Results for crystals of space group Immm: mean nearest-neighbour distance and lattice parameter c

Using VASP at the mBEEF level, we calculated the mean nearest-neighbour distance and lattice parameter c of 6 crystals of space group Immm. The results are tabulated below.

```
crystal  mean nearest-neighbour distance (Å)  c (Å)
NbMo3                                   2.73  8.958
TiMo3                                   2.68  8.899
WMo3                                    2.71  8.865
VMo3                                    2.68  8.747
Ni2Mo                                   2.51  7.600
VNi2                                    2.49  7.520
```

NbMo3 tops the table for mean nearest-neighbour distance with 2.73 Å, while VNi2 comes last with 2.49 Å. There is a broad tendency for a larger lattice parameter c to go with a larger mean nearest-neighbour distance. Compare TiMo3 with WMo3: the former has the larger lattice parameter c, at 8.899 Å against 8.865 Å, but its mean nearest-neighbour distance of 2.68 Å is smaller than the 2.71 Å of WMo3.